### Crystals that contain germanium and their calculated elastic constant C44, maximum zone-centre phonon frequency without LO shift and volume per atom

All values of elastic constant C44, maximum zone-centre phonon frequency without LO shift and volume per atom in the table refer to 12 crystals that contain germanium and were computed with VASP 6.6.1 at the PBEsol level.

| crystal | structure | C44 (GPa) | max. phonon at Γ, no LO shift (cm⁻¹) | volume per atom (Å³) |
|---|---|---|---|---|
| Ba4GeBr4 | P-43m | 1.6 | 129 | 46.0 |
| BaSrGe | half-Heusler | 8.1 | 109 | 38.9 |
| BaMgGe | half-Heusler | 2.7 | 178 | 31.8 |
| Si2GeSn | P-4m2 | 55.6 | 373 | 24.0 |
| Si5GeSn2 | P-42m | 56.2 | 434 | 23.6 |
| Ag2AuGe | F-43m | 35.3 | 140 | 17.1 |
| ZrNiGe2 | P4/nmm | 99.7 | 272 | 15.8 |
| Li2ZnGe | F-43m | 65.7 | 376 | 14.0 |
| MgGeN2 | P3m1 | 55.0 | 817 | 12.0 |
| CoGe | P2_13 | 96.7 | 300 | 11.9 |
| TiGeO3 | cubic perovskite | 76.6 | 579 | 11.3 |
| Ge2SnN4 | R3m | 114.3 | 840 | 11.1 |

The elastic constant C44 ranges from 1.6 GPa for Ba4GeBr4 to 114.3 GPa for Ge2SnN4. The elastic constant C44 tends to decrease as the volume per atom increases, so that crystals whose volume per atom is larger mostly show a lower elastic constant C44. This trend does not hold for every pair, however. Of Si2GeSn and Ag2AuGe, Si2GeSn has the larger volume per atom (24.0 Å³ against 17.1 Å³), yet its elastic constant C44 (55.6 GPa) is higher than that of Ag2AuGe (35.3 GPa). Another case of this kind is Si5GeSn2, whose volume per atom of 23.6 Å³ exceeds the 12.0 Å³ of MgGeN2, yet whose elastic constant C44 of 56.2 GPa is higher than the corresponding 55.0 GPa. The 3 crystals that contain barium have a mean elastic constant C44 of 4.1 GPa, while the remaining ones average 72.8 GPa.